Listed below are 17 crystals that contain magnesium together with their Debye temperatures, as obtained from calculations with PET-OMAD-S in UPET 0.3.1. Mean atomic masses are also listed. They follow from the formula of each crystal rather than from the calculations.

```
crystal,structure,mean atomic mass (u),elastic Debye temperature (K)
MgSc3B8,P6/mmm,20.5,1061.55
MgNiO3,R-3,26.2,690.09
Mg3VN3,Cmcm,23.7,657.59
CaMg3S4,Pm-3m,30.2,531.30
RbKMg2F6,Fm-3m,28.7,493.88
MgCdO2,Pmmn,42.2,492.50
MgCu2N2,P-3m1,35.9,430.58
BaMg2N2,P2/m,42.8,409.10
Mg2PI,R-3m,51.6,303.38
LuMg3Sc2,P-3m1,56.3,276.61
Li7Mg,P-6m2,9.1,271.09
Mg3SbAs,C2/m,53.9,269.07
Mg6Cd2SeS7,Cm,42.1,267.41
Lu2Mg3Sc,P-3m1,78.0,238.28
Mg4Ag4BiSb3,P-43m,91.9,179.06
MgCd4Te3Se2,Imm2,101.5,168.99
MgTe,zinc blende,76.0,162.11
```

- Of all crystals listed, MgSc3B8 shows the highest Debye temperature (1061.55 K). At the other end of the range stands MgTe, with 162.11 K.
- As a rule, though not without exceptions, a higher mean atomic mass is accompanied by a lower Debye temperature.
- A counterexample is provided by CaMg3S4 and Li7Mg. The former has the higher mean atomic mass, 30.2 u as opposed to 9.1 u, but the higher Debye temperature, 531.30 K as opposed to 271.09 K.